Calculated values of change in volume per atom and distance to the site's neighbours across point defects in crystals that contain germanium

The table below lists the change in volume per atom and distance to the site's neighbours of 7 point defects in crystals that contain germanium, calculated with GFN1-xTB in tblite 0.8.0.

| crystal | crystal structure | defect | change in volume (%) | mean distance to neighbours (Å) |
|---|---|---|---|---|
| SiGe7 | P3m1 | P-doped, cell of 32 atoms | -0.59 | 2.5171 |
| SiGe2Sn | I-42d | As-doped, cell of 32 atoms | -0.27 | 2.5542 |
| Ge3Sn | P3m1 | Bi-doped, cell of 36 atoms | 1.56 | 2.7770 |
| Ge5Sn3 | P-43m | 8.33% C | -4.93 | 2.1038 |
| GeSn | zinc blende | 6.25% As | 0.35 | 2.6688 |
| Ge | P6_3/mmc | 12.5% Ga, −3% biaxial strain in the (0001) plane | 2.78 | 2.5727 |
| SiGe3 | R-3m | As-doped, +1% biaxial strain in the (0001) plane, cell of 32 atoms | 0.07 | 2.5644 |

As a rule, though not in every case, the change in volume per atom is larger where the distance to the site's neighbours is larger. Bi-doped Ge3Sn and Ge with 12.5% Ga go against this tendency. Bi-doped Ge3Sn has the larger distance to the site's neighbours (2.7770 Å against 2.5727 Å), yet its change in volume per atom is smaller (1.56 % against 2.78 %). At 2.7770 Å, the distance to the site's neighbours of Bi-doped Ge3Sn is the largest in the set. At the other end, Ge5Sn3 with 8.33% C has a distance to the site's neighbours of 2.1038 Å.